The numbers below are calculated, not measured: formation energy, volume per atom, net spin moment per atom and band gap on the k-point mesh for 13 crystals that contain vanadium, obtained with PBE+U in VASP 6.6.1. Gaps under 0.1 eV are given as zero.

| crystal | structure | formation energy (eV/atom) | volume per atom (Å³) | net moment per atom (μB) | gap on the k-point mesh (eV) |
|---|---|---|---|---|---|
| Na6V2PtF18 | P1 | -2.89 | 14.8 | 0.074 | 2.09 |
| Rb2NaV3F12 | R-3m | -3.22 | 16.9 | 0.333 | 2.06 |
| CsVGeO4 | Pnma | -2.24 | 19.9 | 0.286 | 1.93 |
| Ba3V2MnO9 | P6_3/mmc | -2.83 | 13.8 | 0.333 | 1.62 |
| Rb2VW3O12 | Cm | -2.34 | 15.5 | 0.056 | 1.53 |
| Rb6V2O7 | P2_1/c | -2.08 | 21.8 | 0.000 | 1.27 |
| NbVMn2O7 | Ima2 | -2.41 | 12.1 | 0.000 | 0.91 |
| Na5VO4 | Pmmn | -1.81 | 15.0 | 0.200 | 0.34 |
| VTl2SiO5 | P4/nmm | -2.15 | 15.3 | 0.111 | 0.00 |
| V3In2SnO8 | Cc | -2.02 | 12.9 | 0.000 | 0.00 |
| VMn3Cu4O8 | C2/m | -1.48 | 11.0 | 0.875 | 0.00 |
| KV6O15F | Amm2 | -2.23 | 11.8 | 0.002 | 0.00 |
| V2Cu3AgF12 | Cmmm | -2.31 | 13.5 | 0.111 | 0.00 |

If you take the 3 entries that contain manganese, their net spin moment per atom averages 0.403 μB. For the others the average is 0.117 μB. Band gap on the k-point mesh and net spin moment per atom don't seem to be connected in any obvious way here.